Table of defect formation energy and maximum atomic spin moment for point defects in crystals that contain magnesium

Calculated here with PBEsol in Quantum ESPRESSO 7.5: defect formation energy and maximum atomic spin moment of 13 point defects in crystals that contain magnesium, one row per crystal.

\begin{tabular}{lrrrr}
\hline
crystal & crystal structure & defect & defect formation energy (eV) & max. spin moment of an atom (μB) \\
\hline
MgCdSn2O6 & R3 & Cd vacancy, cell of 39 atoms & 5.710 & 0.25 \\
MgZnO2 & P-4m2 & Zn vacancy, cell of 31 atoms & 6.123 & 0.27 \\
MgZn2CdO4 & Cm & Zn vacancy (site 1 of 2), cell of 31 atoms & 5.881 & 0.28 \\
Mg5CdO6 & C2/m & Mg vacancy (site 1 of 3), cell of 23 atoms & 7.857 & 0.33 \\
MgCuP & Pnma & Cu-on-P antisite, cell of 24 atoms & 1.862 & 0.00 \\
MgZnGa4O8 & F-43m & Ga vacancy, cell of 27 atoms & 9.342 & 0.41 \\
MgZnAl4O8 & F-43m & H interstitial, cell of 29 atoms & 2.925 & 0.41 \\
Mg2SiGeO6 & R3 & Mg vacancy (site 1 of 2), cell of 39 atoms & 8.684 & 0.24 \\
Mg3FeF8 & Cmmm & F vacancy (site 2 of 3), cell of 23 atoms & 6.630 & 3.04 \\
MgGeN2 & P3m1 & Ge vacancy, +2\% biaxial strain in the (0001) plane, cell of 35 atoms & 6.495 & 0.96 \\
Mg3Zn2O5 & R-3m & Zn vacancy, cell of 39 atoms & 5.375 & 0.19 \\
MgTiB2O6 & R-3 & Ti-on-Mg antisite, cell of 40 atoms & 0.908 & 0.62 \\
MgO & rock salt & F interstitial, cell of 33 atoms & 2.360 & 0.58 \\
\hline
\end{tabular}

Looking down the defect formation energy column, the values run from 0.908 eV for the Ti-on-Mg antisite in MgTiB2O6 to 9.342 eV for the Ga vacancy in MgZnGa4O8. Knowing the maximum atomic spin moment of a crystal here says little about its defect formation energy.

The defects are neutral, and their energies are for atoms exchanged with the pure elements.